# Calculated density and formation energy of crystals of space group F-43m

The density and formation energy of 10 crystals of space group F-43m were calculated with PBE in VASP, and the results are collected in the following table.

| crystal | density (g/cm³) | formation energy (eV/atom) |
|---|---|---|
| SrNbCrSnO6 | 5.93 | -2.296 |
| SrLaAgTeO6 | 6.33 | -1.777 |
| Mn4ZnCdS8 | 4.41 | -0.553 |
| K2MgGeO4 | 2.65 | -1.894 |
| Ta4InTe4Se4 | 7.92 | -0.544 |
| SrLaCuTeO6 | 6.42 | -1.914 |
| NaLaHfPbO6 | 7.37 | -2.295 |
| Ga2SbP | 4.79 | -0.208 |
| TiAlCo4 | 7.11 | -0.303 |
| ZrMnAlCo | 6.84 | -0.314 |

The formation energy ranges from -2.296 eV/atom for SrNbCrSnO6 up to -0.208 eV/atom for Ga2SbP. If we compare the formation energy with the density, no clear pattern emerges from these crystals. For the 5 crystals that contain oxygen, the formation energy averages -2.035 eV/atom, whereas the remaining crystals have a mean of -0.384 eV/atom.